### Effective hole mass and volume per atom across crystals that contain aluminium

We calculated effective hole mass and volume per atom for 8 crystals that contain aluminium with LDA, using CP2K 2026.2. The table gives the results.

| crystal | structure | hole mass (mₑ) | volume per atom (Å³) |
|---|---|---|---|
| Al2SnPbO6 | R3 | 1.70 | 10.6 |
| TiAl2O5 | Cmcm | 1.01 | 9.9 |
| Al3GaIn2N6 | Cm | 0.62 | 11.9 |
| Al4Se3S | P3m1 | 0.43 | 23.2 |
| Al3As2P | Imm2 | 0.27 | 21.5 |
| AlGa5P6 | P31m | 0.27 | 19.8 |
| Al2GaSb2As | Cm | 0.15 | 26.1 |
| AlGa2As2P | P3m1 | 0.14 | 21.4 |

The largest effective hole mass is found for Al2SnPbO6 and the smallest effective hole mass for AlGa2As2P, at 1.70 mₑ and 0.14 mₑ. A larger volume per atom generally goes with a smaller effective hole mass in this set.

An exception: the volume per atom of Al4Se3S is larger than that of AlGa2As2P (23.2 Å³ against 21.4 Å³), whereas its effective hole mass is larger (0.43 mₑ against 0.14 mₑ). The mean effective hole mass is 0.19 mₑ for the 3 crystals that contain arsenic and 0.81 mₑ for the remainder.

Not all of these crystals are necessarily possible to make. Calculations like these do not decide this, and some exist only on paper.